### Calculated surface energy, band gap and electron affinity of films that contain gallium

We calculated the surface energy, band gap and electron affinity of 12 films that contain gallium with PBEsol. The calculations used Quantum ESPRESSO. The table gives the results.

```
crystal,crystal structure,film,surface energy (J/m²),band gap (eV),electron affinity (eV)
AlGaIn2O6(11-20),R-3,10.5 Å,1.045,1.459,5.18
ZnGaTlO4(11-20),R3m,6.8 Å,0.874,0.634,5.40
Ga2InAs2P(11-20),P3m1,8.1 Å,0.584,1.071,4.01
GaAlN2(110),P4/mmm,16.6 Å,1.217,0.825,3.58
AlGaInP3(010),Cm,5.9 Å,0.891,0.502,4.96
Ga3InAs2P2(010),Cm,4.0 Å,0.580,1.632,3.72
Ga3As2N(100),Imm2,3.7 Å,0.501,1.893,3.60
AlGa2As2P(010),Imm2,4.0 Å,0.645,1.599,3.78
Ga3In2As3P2(010),Imm2,4.1 Å,0.556,1.130,3.85
GaAgO2(11-20),R-3m,4.5 Å,1.110,0.912,4.42
AlGaS3(010),Cm,5.4 Å,0.329,1.708,4.23
AlGa2AsP2(010),Cm,7.8 Å,0.845,1.092,4.27
```

The band gap largely runs against the surface energy. Crystals with a higher surface energy mostly show a smaller band gap. AlGaIn2O6(11-20) and Ga2InAs2P(11-20) go against this trend. The surface energy of AlGaIn2O6(11-20) is higher (1.045 J/m² against 0.584 J/m²). Yet its band gap is larger: 1.459 eV against 1.071 eV. Another exception involves GaAlN2(110) and AlGaInP3(010). GaAlN2(110) has the higher surface energy, with 1.217 J/m² compared with 0.891 J/m² for AlGaInP3(010). Even so, its band gap of 0.825 eV is larger than the 0.502 eV of AlGaInP3(010). Ga3As2N(100) has the largest band gap, 1.893 eV. AlGaInP3(010) has the smallest band gap, 0.502 eV. The 6 crystals that contain arsenic have a mean band gap of 1.403 eV. The others have a mean of 1.007 eV.